For 16 crystals that contain oxygen, the maximum atomic spin moments were calculated with r2SCAN using VASP, and the results are given below. All structures used here had been relaxed beforehand with LDA. The mean atomic mass required no calculation. It was determined from the formula of each crystal.

\begin{tabular}{lrr}
\hline
crystal & mean atomic mass (u) & max. spin moment of an atom (μB) \\
\hline
HfTiMn2O6 (R3) & 43.2 & 4.365 \\
LiNbMnO4 (Imma) & 31.3 & 4.065 \\
YMnO3 (P6\_3/mmc) & 38.4 & 3.711 \\
MnPdSeO (Cm) & 64.1 & 3.502 \\
SrFeSO2 (P4/mmm) & 41.5 & 3.183 \\
TiMnPb2O6 (P4/mmm) & 61.3 & 2.765 \\
ZnCoO2 (P3m1) & 39.1 & 2.604 \\
PrClO (P4/nmm) & 64.1 & 1.848 \\
Hf2NbVO8 (Cmm2) & 52.4 & 1.739 \\
TaNbV2O8 (C2/m) & 42.0 & 1.638 \\
ZrRuPb2O6 (Pmm2) & 70.3 & 1.440 \\
HfVO4 (Pmc2\_1) & 48.9 & 1.061 \\
Hf2TiVO8 (Pmmm) & 48.6 & 1.014 \\
LaScTiAlO6 (R3) & 35.5 & 0.814 \\
AuRuC2O6 (R-3) & 41.8 & 0.722 \\
TiNbO4 (P-4m2) & 34.1 & 0.517 \\
\hline
\end{tabular}

No clear relation between mean atomic mass and maximum atomic spin moment was seen in this table. SrFeSO2 and TaNbV2O8 had nearly the same mean atomic mass (41.5 u and 42.0 u), but their maximum atomic spin moment differed clearly (3.183 μB against 1.638 μB). The 5 crystals that contain manganese had a mean maximum atomic spin moment of 3.682 μB, the others one of 1.507 μB. The calculated maximum atomic spin moment was largest for HfTiMn2O6 (4.365 μB) and smallest for TiNbO4 (0.517 μB).